Results for band gap, effective electron mass and lattice parameter a of crystals with the spinel structure

Calculated values of the band gap, effective electron mass and lattice parameter a are given below for 9 crystals with the spinel structure. They were obtained with r2SCAN, using VASP.

```
crystal  band gap (eV)  electron mass (mₑ)    a (Å)
Y2CdS4             1.6                0.26  11.2498
Sc2CdS4            1.4                0.30  10.7884
ZnCr2S4            0.9                0.31   9.9977
CaIn2O4            2.6                0.31   9.3036
Sc2CdO4            3.4                0.38   9.0284
HfGe2N4            2.8                0.74   8.5273
CoRh2O4            1.0                0.55   8.5055
CaCo2O4            1.7                1.31   8.4350
CdAl2O4            3.4                0.33   8.3855
```

The largest lattice parameter a in the table is found for Y2CdS4 (11.2498 Å), and the smallest lattice parameter a for CdAl2O4 (8.3855 Å). A tendency is seen for the effective electron mass to decrease as the lattice parameter a increases: crystals with a larger lattice parameter a mostly show a smaller effective electron mass. An exception is provided by HfGe2N4 and CdAl2O4. The lattice parameter a is larger for HfGe2N4, at 8.5273 Å compared with 8.3855 Å, yet the effective electron mass of HfGe2N4 is larger, at 0.74 mₑ compared with 0.33 mₑ. The mean lattice parameter a is 10.6786 Å among the 3 crystals that contain sulfur and 8.6975 Å among the remaining ones.